Table of mean nearest-neighbour distance, density of states near the Fermi level and formation energy for crystals that contain titanium

For 12 crystals that contain titanium, mean nearest-neighbour distance, density of states near the Fermi level and formation energy were computed with r2SCAN+rVV10, using the unnamed plane-wave code, and are collected below.

| crystal | structure | mean nearest-neighbour distance (Å) | DOS within 0.2 eV of the Fermi level (states/eV per atom) | formation energy (eV/atom) |
|---|---|---|---|---|
| Ti5V | P-62m | 2.795 | 1.4 | 0.0781 |
| ZrTi5 | P-62m | 2.902 | 1.0 | 0.0273 |
| ZrTiSi | P-62m | 2.664 | 0.6 | -0.8692 |
| TiIrSi | P-62m | 2.485 | 0.6 | -1.0416 |
| HfTiSi | P-62m | 2.640 | 0.5 | -0.8204 |
| Ti2TaSe6 | C2/m | 2.554 | 0.4 | -1.1841 |
| Sr2Ti2Sb2OF2 | I4/mmm | 2.416 | 0.4 | -2.5041 |
| TiSiGe | F222 | 2.573 | 0.3 | -0.4758 |
| Ba2TiTaO6 | Fm-3m | 2.183 | 0.2 | -3.4093 |
| Sr2TiFeO6 | P4/mmm | 2.067 | 0.1 | -2.9341 |
| TiFePb2O6 | P4/mmm | 2.082 | 0.1 | -1.9862 |
| TiSnS4 | P2/m | 2.472 | 0.1 | -1.0256 |

The largest mean nearest-neighbour distance in the table belongs to ZrTi5 (2.902 Å), the smallest mean nearest-neighbour distance to Sr2TiFeO6 (2.067 Å). As a rule, though with exceptions, the mean nearest-neighbour distance is larger in crystals whose formation energy is higher. Compared with ZrTiSi, TiSiGe has a higher formation energy, -0.4758 eV/atom against -0.8692 eV/atom, and nevertheless a smaller mean nearest-neighbour distance, 2.573 Å against 2.664 Å.